**Calculated ionisation energy and minimum direct gap of films that contain bromine**

The table below lists the ionisation energy and minimum direct gap of 17 films that contain bromine. All values were calculated with PBEsol in VASP 6.6.1.

```
crystal             crystal structure                     film  ionisation energy (eV)  minimum direct gap (eV)
Li3Al3Br2F10(110)                   –   9 Å, Br at the surface                   7.352                      4.6
LiBr(10-10)                  wurtzite                    7.2 Å                   7.144                      5.0
PbBr2(100)                     rutile                   10.6 Å                   6.517                      2.7
Cd3Br4F2(100)                  I4/mmm                    4.0 Å                   6.393                      1.7
CsPbBr3(010)                     Pnma                    4.5 Å                   6.347                      3.8
Cs2PtBr6(110)                   Fm-3m                   15.0 Å                   6.343                      1.3
LiSbBr2F2(100)                 Pmn2_1                    5.9 Å                   6.036                      2.3
K2SeBr2O5(11-20)                    –  12 Å, Se at the surface                   5.878                      2.4
Sr2Ca2H7Br(010)                     –  14 Å, Br at the surface                   5.782                      3.2
Zn6As3BrCl2(10-10)               P31m                    6.2 Å                   5.395                      1.5
AgBr(110)                   rock salt                   14.0 Å                   5.347                      0.7
Cd2AsBr(11-20)                   P3m1                    4.2 Å                   5.277                      1.5
RbBr(110)                   CsCl type                   17.3 Å                   5.260                      3.7
In2PBr(100)                    Pmn2_1                    8.3 Å                   4.970                      0.9
In2IBr(010)                      Amm2                   11.6 Å                   4.946                      1.5
CuBr(110)                 zinc blende                    4.0 Å                   4.675                      1.4
BaSbBr(010)                      Fdd2                    7.7 Å                   3.237                      0.3
```

As a rule, crystals with a higher ionisation energy are seen to have a larger minimum direct gap as well, although there are exceptions. Not all crystals follow the trend, as Cs2PtBr6(110) and RbBr(110) show. The ionisation energy is higher for Cs2PtBr6(110) (6.343 eV versus 5.260 eV), but the minimum direct gap of Cs2PtBr6(110), 1.3 eV, is smaller than that of RbBr(110), 3.7 eV.